Tblite calculations at the GFN1-xTB level provide the maximum shift of a host atom and outward shift of the neighbours listed here for 13 point defects in crystals that contain tin.

\begin{tabular}{lrrrr}
\hline
crystal & crystal structure & defect & max. shift of a host atom (Å) & mean outward shift of neighbours (Å) \\
\hline
Si2Ge5Sn & P3m1 & Si vacancy (next to 1 Ge and 3 Sn), cell of 31 atoms & 0.636 & -0.62 \\
Si5Sn3 & P3m1 & Sn vacancy (next to 4 Sn), cell of 31 atoms & 0.658 & -0.61 \\
Ge2Sn & P-3m1 & Ge vacancy (next to 3 Ge and 1 Sn), cell of 23 atoms & 1.574 & -0.49 \\
Si6Ge9Sn & P3m1 & Si vacancy (site 5 of 6), cell of 47 atoms & 0.564 & -0.32 \\
Si4Ge2SnC3 & P3m1 & C vacancy (site 2 of 3), cell of 29 atoms & 1.142 & -0.21 \\
Si3Sn & R3 & Si-on-Sn antisite (site 3 of 3), cell of 24 atoms & 0.243 & -0.18 \\
Si4Ge5Sn & R3m & Si vacancy (site 2 of 4), cell of 29 atoms & 0.157 & -0.10 \\
SiGe2Sn & Pmm2 & Si-on-Ge antisite (next to 2 Ge and 2 Si), cell of 32 atoms & 0.053 & -0.04 \\
SiGeSn & P3m1 & Ge-on-Si antisite (next to 3 Ge and 1 Sn), cell of 24 atoms & 0.056 & 0.03 \\
Si3Ge3Sn2 & Cm & Ge-on-Si antisite (next to 3 Ge and 1 Sn), cell of 32 atoms & 0.050 & 0.03 \\
Ge4Sn & C2/m & Sn-on-Ge antisite (site 2 of 4), cell of 30 atoms & 0.156 & 0.15 \\
Si3Ge4Sn & Pmm2 & Sn-on-Ge antisite (next to 2 Si and 2 Sn), cell of 32 atoms & 0.204 & 0.16 \\
Si4SnC5 & P3m1 & Sn-on-Si antisite (site 4 of 4), cell of 30 atoms & 0.201 & 0.20 \\
\hline
\end{tabular}

The table shows a tendency for a larger maximum shift of a host atom to go along with a smaller outward shift of the neighbours. One exception is the Sn-on-Ge antisite in Si3Ge4Sn: its maximum shift of a host atom is larger than that of the Si-on-Ge antisite in SiGe2Sn (0.204 Å against 0.053 Å), yet its outward shift of the neighbours is larger (0.16 Å against -0.04 Å).